### Crystals of space group C2: minimum direct gap, formation energy and mean nearest-neighbour distance

We calculate the minimum direct gap, formation energy and mean nearest-neighbour distance of 16 crystals of space group C2 with r2SCAN, running GPAW 26.7.0, and collect the results in this table. The formula alone fixes the mean atomic mass, so this column is not a calculated result.

| crystal | minimum direct gap (eV) | formation energy (eV/atom) | mean atomic mass (u) | mean nearest-neighbour distance (Å) |
|---|---|---|---|---|
| YScSi2O7 | 5.54 | -3.4392 | 27.5 | 1.731 |
| LuScSi2O7 | 5.39 | -3.4196 | 35.3 | 1.728 |
| YInSi2O7 | 4.40 | -2.9637 | 33.8 | 1.736 |
| Ge2SnO6 | 3.46 | -1.6555 | 40.0 | 1.773 |
| CaAlInTe2S2 | 2.79 | -1.1363 | 71.6 | 2.460 |
| AlGaCu2Se2S2 | 1.30 | -0.7543 | 55.7 | 2.320 |
| Al3GaRu2 | 1.22 | -0.6942 | 58.8 | 2.569 |
| NaIn2CuTe2Se2 | 0.67 | -0.6320 | 91.2 | 2.584 |
| AlInHgTe2S2 | 1.20 | -0.6260 | 94.5 | 2.458 |
| Al3GaOs2 | 1.09 | -0.5204 | 88.5 | 2.581 |
| In2CuAgTe2Se2 | 0.23 | -0.4428 | 101.8 | 2.559 |
| Cd4P6ICl | 1.84 | -0.4270 | 66.5 | 2.434 |
| In5As3P2 | 0.45 | -0.3940 | 86.1 | 2.585 |
| Al2In4Sb3As3 | 0.63 | -0.3482 | 91.9 | 2.586 |
| Zn2Si2As3P | 1.43 | -0.3128 | 55.3 | 2.330 |
| Si11Ge | 0.88 | 0.0040 | 31.8 | 2.361 |

In most cases, a crystal whose minimum direct gap is larger has a smaller mean nearest-neighbour distance. Compare CaAlInTe2S2 with AlGaCu2Se2S2: CaAlInTe2S2 has a larger minimum direct gap (2.79 eV against 1.30 eV), and still its mean nearest-neighbour distance is larger (2.460 Å against 2.320 Å). The table's largest mean nearest-neighbour distance belongs to Al2In4Sb3As3 (2.586 Å), its smallest to LuScSi2O7 (1.728 Å).